Formation energy and band gap across a set of crystals of space group P4_2/mmc

The table below gives the formation energy and band gap of 8 crystals of space group P4_2/mmc, calculated with PBEsol in CP2K. Unlike the other columns, the mean atomic mass needs no calculation, since the formula alone fixes it.

| crystal | formation energy (eV/atom) | mean atomic mass (u) | band gap (eV) |
|---|---|---|---|
| BaSrHfTiO6 | −3.3716 | 54.73 | 2.34 |
| PtS | −0.4166 | 113.57 | 0.23 |
| PdS | −0.3954 | 69.24 | 0.00 |
| BaSrHfPbO6 | −2.5848 | 70.66 | 1.74 |
| BaSrZrHfO6 | −3.4445 | 59.07 | 3.35 |
| BaSrHfSnO6 | −2.8470 | 61.81 | 3.36 |
| SnS | −0.1823 | 75.38 | 0.00 |
| AgO | −0.1253 | 61.93 | 0.00 |

The highest formation energy in the table belongs to AgO, at −0.1253 eV/atom, and the lowest to BaSrZrHfO6, at −3.4445 eV/atom. Compare formation energy and band gap and you find that the higher the formation energy, the smaller the band gap, in most but not all cases. BaSrHfSnO6 and BaSrHfTiO6 run against this: BaSrHfSnO6 has the higher formation energy (−2.8470 eV/atom against −3.3716 eV/atom), yet its band gap is larger (3.36 eV against 2.34 eV). It helps to group the crystals. Those that contain strontium, 4 in all, have a mean formation energy of −3.0620 eV/atom, while the others come to −0.2799 eV/atom.